**A table of defect formation energy and gap between filled and empty levels for germanium interstitials**

The table below lists the defect formation energy and gap between filled and empty levels of 7 germanium interstitials, all calculated with PBEsol in Quantum ESPRESSO 7.5.

```
crystal    crystal structure                                                                    defect  defect formation energy (eV)  gap between filled and empty levels (eV)
Zr2SiGeS2              P-4m2                                         Ge interstitial, cell of 25 atoms                           6.2                                       0.0
SiGe5                   Imm2  Ge interstitial, +1% biaxial strain in the (001) plane, cell of 31 atoms                           3.2                                       0.0
SiGe                    P3m1                                         Ge interstitial, cell of 33 atoms                           3.1                                       0.0
Si3Ge5                   R3m                                         Ge interstitial, cell of 33 atoms                           3.0                                       0.0
SiGeO4                C222_1                                         Ge interstitial, cell of 25 atoms                           2.8                                       2.4
Si2GeSn                 Pmm2                                         Ge interstitial, cell of 33 atoms                           2.5                                       0.0
Ba3Ge4                  Cmmm                                         Ge interstitial, cell of 29 atoms                           1.7                                       0.0
```

The defect formation energy ranges from 1.7 eV for the Ge interstitial in Ba3Ge4 up to 6.2 eV for the Ge interstitial in Zr2SiGeS2. If we compare the defect formation energy with the gap between filled and empty levels, no clear pattern emerges from these crystals.

All defects considered here are neutral, and their energies are given for atoms exchanged with the pure elements.